9 crystals of space group Pm that contain iodine with their band gap and formation energy, calculated with PBEsol in GPAW. Unlike the other columns, mean atomic mass follows directly from the formula.

```
crystal        band gap (eV)  mean atomic mass (u)  formation energy (eV/atom)
Cs3RbBa4I12              3.6                 127.8                       −1.91
CsRb3Ba4I12              3.6                 123.1                       −1.89
Cs2Mg2I3Cl3              3.7                  80.1                       −1.76
Cs2Mg2I3Br2Cl            3.5                  89.0                       −1.68
Cs2Mg2I3Br3              3.5                  93.5                       −1.65
Sb4SeS3I4                1.2                  97.5                       −0.43
Sb4Se3SI4                1.1                 105.3                       −0.42
Au2PTe3I2                0.0                 132.7                       −0.12
Au2P3TeI2                0.0                 108.5                        0.01
```

Mostly, a crystal with a higher formation energy has a smaller band gap. Cs2Mg2I3Cl3 and Cs3RbBa4I12 go against this. Cs2Mg2I3Cl3 has the higher formation energy (−1.76 eV/atom against −1.91 eV/atom) but a larger band gap (3.7 eV against 3.6 eV). Averaged over the 5 crystals that contain caesium, band gap is 3.6 eV. The remaining crystals average 0.6 eV.